Below are calculated formation energy, density and mean nearest-neighbour distance for 17 crystals with the spinel structure. Method: PBEsol, program: VASP. No calculation is behind the mean atomic mass. It is read off the formula.

```
crystal	formation energy (eV/atom)	density (g/cm³)	mean atomic mass (u)	mean nearest-neighbour distance (Å)
Li2ZnCl4	-1.57	2.74	31.58	2.347
NaTi2O4	-2.85	3.80	26.10	2.026
Ti2CuS4	-1.23	3.97	41.07	2.272
Y2CdS4	-1.70	4.03	59.78	2.590
MgIn2S4	-0.85	4.08	54.60	2.507
MnAl2O4	-2.65	4.19	24.70	1.936
Al2HgS4	-0.88	4.69	54.68	2.435
CrNi2S4	-0.47	4.82	42.52	2.171
Sc2ZnSe4	-1.40	4.82	67.31	2.512
In2CuS4	-0.45	4.91	60.20	2.367
TiFe2O4	-1.90	5.01	31.94	1.911
MnCr2O4	-1.86	5.05	31.85	1.989
Co2CuS4	-0.53	5.06	44.24	2.221
MnNi2O4	-1.04	5.85	33.76	1.889
ZnRh2O4	-1.01	7.26	47.89	2.008
CuRh2Se4	-0.40	7.27	83.61	2.403
NaW2O4	-1.46	9.13	64.95	2.060
```

As a rule, though with exceptions, the mean atomic mass is higher where the mean nearest-neighbour distance is larger. Compare Li2ZnCl4 and ZnRh2O4: Li2ZnCl4 has a mean nearest-neighbour distance of 2.347 Å and ZnRh2O4 one of 2.008 Å, so Li2ZnCl4 has the larger mean nearest-neighbour distance. Its mean atomic mass is lower, though: 31.58 u for Li2ZnCl4, 47.89 u for ZnRh2O4.